For 11 crystals of space group Imm2, the band gaps were calculated with PBE+D3. The program used was GPAW 26.7.0. The table below shows the results. All structures had first been relaxed with PBEsol. The properties were then calculated with another method. The mean atomic mass in the table is not a result of the calculations. It follows directly from the chemical formula.

| crystal | band gap (eV) | mean atomic mass (u) |
|---|---|---|
| Hg5Te4S | 0.000 | 154.54 |
| Al2InP3 | 1.548 | 43.62 |
| Ga3In2Sb5 | 0.000 | 104.76 |
| AlGa3InAs5 | 0.474 | 72.56 |
| Al5Sb4P | 0.736 | 65.29 |
| Ga3AsP2 | 1.433 | 57.67 |
| In3AsP2 | 0.302 | 80.22 |
| Cu2GeSe3 | 0.000 | 72.77 |
| Al2GaP3 | 1.605 | 36.10 |
| Cd5Te4S | 0.572 | 110.45 |
| Al2Ga3Sb5 | 0.574 | 87.19 |

The mean band gap is 1.125 eV for the 5 crystals that contain phosphorus and 0.270 eV for the crystals that do not. As a rule of thumb for this table, the larger the band gap, the lower the mean atomic mass. Not every pair of crystals follows it.

Cd5Te4S and Cu2GeSe3 do not follow this tendency. Cd5Te4S has the larger band gap (0.572 eV against 0.000 eV), but its mean atomic mass is higher (110.45 u against 72.77 u). The tendency also fails for Al2Ga3Sb5 and AlGa3InAs5. Al2Ga3Sb5 has the larger band gap of the two (0.574 eV and 0.474 eV), yet the mean atomic mass of Al2Ga3Sb5, 87.19 u, is higher than the 72.56 u of AlGa3InAs5.